# Data for crystals of space group P6_3mc that contain selenium: calculated density and bulk modulus

Listed here are 8 crystals of space group P6_3mc that contain selenium with their density and bulk modulus. These are calculated values, obtained with PET-OMat-S+D3(BJ) in UPET, not measurements.

| crystal | density (g/cm³) | bulk modulus (GPa) |
|---|---|---|
| GeSeS | 4.81 | 38.49 |
| Al2SeS | 2.98 | 32.85 |
| In2SeS | 5.07 | 32.11 |
| GaSe | 5.03 | 30.88 |
| GaInSe2 | 5.27 | 29.92 |
| AlSe | 3.58 | 28.51 |
| Ga2TeSe | 5.27 | 28.12 |
| InSe | 5.47 | 27.86 |

Broadly, the density moves against the bulk modulus: a higher bulk modulus mostly goes with a lower density. One exception is In2SeS. Its bulk modulus is higher than that of AlSe (32.11 GPa against 28.51 GPa), yet its density is higher (5.07 g/cm³ against 3.58 g/cm³). The series AlSe 28.51 GPa, GaSe 30.88 GPa, InSe 27.86 GPa replaces one element by the next member of its group at each step. The bulk modulus does not move the same way throughout.